# Elastic constant C12, elastic constant C11, lattice parameter a and minimum direct gap across crystals of space group Pn-3m

This table holds elastic constant C12, elastic constant C11, lattice parameter a and minimum direct gap for 6 crystals of space group Pn-3m. The values come from PBEsol calculations in GPAW 26.7.0.

```
crystal,C12 (GPa),C11 (GPa),a (Å),minimum direct gap (eV)
Na2O,32.27,27.4,5.0099,0.652
Ag2Se,44.49,44.4,5.5931,1.417
Na2Se,15.02,12.0,6.2283,1.422
Cu2Se,59.74,60.6,5.1614,1.625
Au2Se,63.43,66.6,5.5313,1.651
Ag2S,54.20,54.4,5.3329,1.655
```

The minimum direct gap is largest for Ag2S (1.655 eV) and smallest for Na2O (0.652 eV). The elastic constant C11 tends to be higher where the minimum direct gap is larger. One exception: Na2Se has a larger minimum direct gap than Na2O (1.422 eV against 0.652 eV), while its elastic constant C11 is lower (12.0 GPa against 27.4 GPa). Moving one element down its group gives Cu2Se 1.625 eV, Ag2Se 1.417 eV, Au2Se 1.651 eV. The minimum direct gap changes direction along the way. For Ag2Se and Na2Se, the minimum direct gap is close (1.417 eV, 1.422 eV), while the elastic constant C11 is not (44.4 GPa, 12.0 GPa).